Calculated densities of states near the Fermi level for crystals of three elements

Values of densities of states near the Fermi level for 15 crystals of three elements are given below. They were computed with FLEUR using LDA. The calculations use structures previously relaxed with PBEsol. The mean atomic mass listed for each crystal follows directly from its formula.

| crystal | structure | mean atomic mass (u) | DOS within 0.2 eV of the Fermi level (states/eV per atom) |
|---|---|---|---|
| NiPtGe2 | Pmn2_1 | 99.8 | 0.306 |
| GaFe3N | Pm-3m | 50.3 | 1.065 |
| HfTiB2 | Pmc2_1 | 62.0 | 0.515 |
| TiAl6Mo | P4/mmm | 38.2 | 0.361 |
| VW2N3 | P-6m2 | 76.8 | 0.472 |
| Al2CuAg | P4mm | 56.3 | 0.371 |
| Zn3SbN | Pm-3m | 66.4 | 0.259 |
| Mo2AlC | P6_3/mmc | 57.7 | 0.494 |
| SrZnO2 | P4/mmm | 46.2 | 0.087 |
| Ag4AsBr | R-3m | 97.7 | 0.172 |
| AuRhPb4 | I422 | 188.1 | 0.517 |
| Zr2Hf3N5 | I4/mmm | 78.8 | 0.312 |
| CuAuBi | P4/nmm | 156.5 | 0.376 |
| Rh3Sn2S2 | R-3m | 87.2 | 0.566 |
| Ti2InC | P6_3/mmc | 55.6 | 0.311 |

Mean atomic mass and density of states near the Fermi level show no clear relation in this table. Among the crystals listed, density of states near the Fermi level is highest for GaFe3N and lowest for SrZnO2, with 1.065 states/eV per atom and 0.087 states/eV per atom respectively.